Computed mean nearest-neighbour distance, transverse speed of sound and density for crystals that contain tin

For 10 crystals that contain tin, the table gives the mean nearest-neighbour distance, transverse speed of sound and density as calculated with r2SCAN+D3(BJ) in VASP 6.6.1.

| crystal | structure | mean nearest-neighbour distance (Å) | transverse speed of sound (km/s) | density (g/cm³) |
|---|---|---|---|---|
| BaSnO3 | cubic perovskite | 2.235 | 3.8 | 7.175 |
| CdSnAs2 | R-3m | 2.810 | 2.1 | 7.073 |
| SnC | zinc blende | 2.184 | 3.7 | 6.769 |
| SrSnO3 | cubic perovskite | 2.194 | 4.1 | 6.346 |
| BaCaSn2O6 | Fm-3m | 2.202 | 4.0 | 6.304 |
| CdSnAs2 | P-4m2 | 2.624 | 2.1 | 5.670 |
| CdSnAs2 | I-42d | 2.620 | 2.1 | 5.663 |
| CaSnO3 | cubic perovskite | 2.171 | 4.2 | 5.329 |
| Si2SnC | I-42d | 2.109 | 4.2 | 4.628 |
| MgSnAs2 | I-42d | 2.602 | 2.4 | 4.475 |

In the series CaSnO3 4.2 km/s, SrSnO3 4.1 km/s, BaSnO3 3.8 km/s, one element descends its group and the transverse speed of sound declines steadily. As a tendency, crystals whose mean nearest-neighbour distance is larger have a lower transverse speed of sound. A counterexample is BaCaSn2O6, whose mean nearest-neighbour distance of 2.202 Å is larger than the 2.184 Å of SnC, while its transverse speed of sound, 4.0 km/s, is higher than the 3.7 km/s found for SnC. A mean transverse speed of sound of 2.2 km/s holds for the 4 crystals that contain arsenic, and one of 4.0 km/s for the others.